# Computed surface energy and ionisation energy for films that contain oxygen

For 10 films that contain oxygen, the surface energy and ionisation energy were calculated with PBE, using VASP 6.6.1. The results are given in the following table.

| crystal | crystal structure | film | surface energy (J/m²) | ionisation energy (eV) |
|---|---|---|---|---|
| LaVO4(100) | I4_1/amd | 3.8 Å | 0.455 | 6.780 |
| Ba2YTaO6(110) | Fm-3m | 6.0 Å | 1.210 | 4.989 |
| ZrO2(100) | Pca2_1 | 13.3 Å | 1.133 | 7.196 |
| BaAgO2(001) | Cmcm | 4.4 Å | 0.579 | 4.272 |
| Sr2HfTiO6(100) | I4/m | 8.5 Å | 1.048 | 6.016 |
| KCaCO3F(11-20) | P-6m2 | 10.3 Å | 0.407 | 5.691 |
| CaHfO2F2(11-20) | R3m | 5.6 Å | 0.571 | 7.193 |
| ZrHf2TiO8(010) | Cmm2 | 10.2 Å | 0.919 | 6.842 |
| ScGaO3(100) | C2/m | 6.3 Å | 0.471 | 6.622 |
| GeO2(0001) | P3_221 | 7.7 Å | 0.820 | 8.208 |

The values in the table gave no indication that the surface energy depended on the ionisation energy in a systematic way. The highest surface energy in the table was found for Ba2YTaO6(110) (1.210 J/m²), the lowest for KCaCO3F(11-20) (0.407 J/m²).